I calculated the minimum direct gap, mean nearest-neighbour distance and density of 10 crystals of space group P-4m2 with PBEsol, using Quantum ESPRESSO 7.5, and the values are collected below. I list the mean atomic mass for reference. It comes from the formula, not from the calculations.

| crystal | minimum direct gap (eV) | mean nearest-neighbour distance (Å) | density (g/cm³) | mean atomic mass (u) |
|---|---|---|---|---|
| Al3BP2N2 | 0.4 | 1.95 | 2.936 | 22.71 |
| Al2Ga2Sb3P | 0.6 | 2.56 | 4.616 | 73.71 |
| NbBiO4 | 0.9 | 2.12 | 8.263 | 60.98 |
| NaTiCuN2 | 1.4 | 2.11 | 3.926 | 32.48 |
| SiC3 | 1.6 | 1.69 | 3.354 | 16.03 |
| Be2TeSe | 1.7 | 2.30 | 4.807 | 56.15 |
| TiGeO4 | 2.1 | 1.85 | 5.282 | 30.75 |
| Ca4Te3Se | 2.3 | 2.94 | 3.642 | 77.76 |
| KLiH2O2 | 3.3 | 1.48 | 1.967 | 13.34 |
| Li4Ti2SiGeO10 | 3.8 | 1.77 | 3.425 | 21.34 |

As a tendency, I see a higher mean atomic mass in the crystals whose mean nearest-neighbour distance is larger. An exception to this tendency: Al3BP2N2 has a mean nearest-neighbour distance of 1.95 Å, above the 1.85 Å of TiGeO4, but its mean atomic mass (22.71 u) is lower than that of TiGeO4 (30.75 u). At the top of the range in mean nearest-neighbour distance is Ca4Te3Se with 2.94 Å, at the bottom KLiH2O2 with 1.48 Å.